Table: density of states near the Fermi level and work function for films that contain molybdenum

Here are the calculated density of states near the Fermi level and work function for 16 films that contain molybdenum, obtained with PBE in CP2K. The crystal structures had been relaxed with LDA before these calculations.

```
crystal         crystal structure                    film  DOS within 0.2 eV of the Fermi level (states/eV per atom)  work function (eV)
MoSi2(001)                 I4/mmm                  15.6 Å                                                      0.227                 4.5
MoSiGe(100)                Pmn2_1                   8.4 Å                                                      0.328                 4.7
TaMoN2(10-10)               P-3m1                   9.9 Å                                                      0.386                 4.3
WMoC2S2(010)                   Cm                   5.6 Å                                                      0.473                 5.3
TiMoN2(10-10)               P-3m1                   4.9 Å                                                      0.510                 4.2
Mo3AsP2(10-10)                  –  8 Å, As at the surface                                                      0.590                 4.6
MoN(11-20)               P6_3/mmc                   7.0 Å                                                      0.591                 4.3
Mo3P2C(10-10)                   –   8 Å, C at the surface                                                      0.609                 4.2
MoP(10-10)                      –   8 Å, P at the surface                                                      0.637                 4.8
NbWMo(010)                   Fmm2                  11.2 Å                                                      0.728                 4.7
Mo2P2O(0001)                 R-3m                  12.4 Å                                                      0.738                 4.9
Ni3Mo(100)                   Pmmn                   4.1 Å                                                      0.798                 5.0
NbMoAs2(100)                 Imm2                   8.3 Å                                                      0.829                 4.3
CaMoS2Cl(100)               I-4m2                   3.8 Å                                                      0.870                 4.5
WMoSi4(100)                  C2/m                   3.9 Å                                                      1.102                 4.5
TiMo(110)                    C2/m                   6.9 Å                                                      1.171                 3.7
```

In this table the work function and the density of states near the Fermi level show no clear relation. The density of states near the Fermi level ranges from 0.227 states/eV per atom for MoSi2(001) to 1.171 states/eV per atom for TiMo(110).